Listed below are the maximum atomic spin moment and lattice parameter a of 9 crystals of space group Imma. All values were calculated with PBE+U using VASP 6.6.1.

| crystal | max. spin moment of an atom (μB) | a (Å) |
|---|---|---|
| VMnTl2F7 | 4.7 | 7.957 |
| KMnInF6 | 4.7 | 7.621 |
| Li2MnNiO4 | 3.1 | 5.801 |
| ZnCrAg2F7 | 2.9 | 7.436 |
| KMgCrF6 | 2.9 | 7.231 |
| Na2GaCoF7 | 2.8 | 7.292 |
| LiCoSbO4 | 2.7 | 6.027 |
| MgCoPtO4 | 2.7 | 5.989 |
| LiVAlO4 | 1.0 | 5.785 |

- Among the crystals listed, the lattice parameter a is largest for VMnTl2F7 at 7.957 Å and smallest for LiVAlO4 at 5.785 Å.
- Crystals with a larger lattice parameter a tend to have a larger maximum atomic spin moment as well.
- This does not hold for Na2GaCoF7 and Li2MnNiO4. The lattice parameter a of Na2GaCoF7 is larger, 7.292 Å against 5.801 Å, while its maximum atomic spin moment is smaller, 2.8 μB against 3.1 μB.
- A mean lattice parameter a of 7.507 Å is found for the 5 crystals that contain fluorine, compared with 5.901 Å for the rest.